Computed density of states near the Fermi level and work function for a set of films with (100) faces

Using CP2K 2026.2 at the LDA level, we calculated the density of states near the Fermi level and work function of 10 films with (100) faces. The results are tabulated below. The geometries used here were obtained from an earlier relaxation with PBEsol.

| crystal | crystal structure | film | DOS within 0.2 eV of the Fermi level (states/eV per atom) | work function (eV) |
|---|---|---|---|---|
| CaCo2P2(100) | I4/mmm | 3.8 Å | 0.92 | 4.2 |
| MoGe2(100) | Pnma | 9.5 Å | 0.58 | 5.0 |
| V3B4(100) | Immm | 4.4 Å | 0.58 | 5.1 |
| Ni2SiGe(100) | Pmn2_1 | 8.4 Å | 0.47 | 4.7 |
| Ni2Ag3(100) | C2/m | 3.8 Å | 1.27 | 4.9 |
| ZnAl4Ni(100) | I422 | 12.1 Å | 0.44 | 4.3 |
| Al6In(100) | – | 14 Å, Al at the surface | 0.42 | 4.1 |
| TiGe2(100) | Fddd | 3.7 Å | 0.72 | 4.1 |
| Zn2Al16In3(100) | – | 14 Å, Zn at the surface | 0.40 | 4.3 |
| NiAs2(100) | Pnnm | 11.8 Å | 0.34 | 4.8 |

In this table, the density of states near the Fermi level and the work function show no clear relationship. For the 3 entries that contain aluminium, the mean work function comes to 4.2 eV. For all other entries it is 4.7 eV.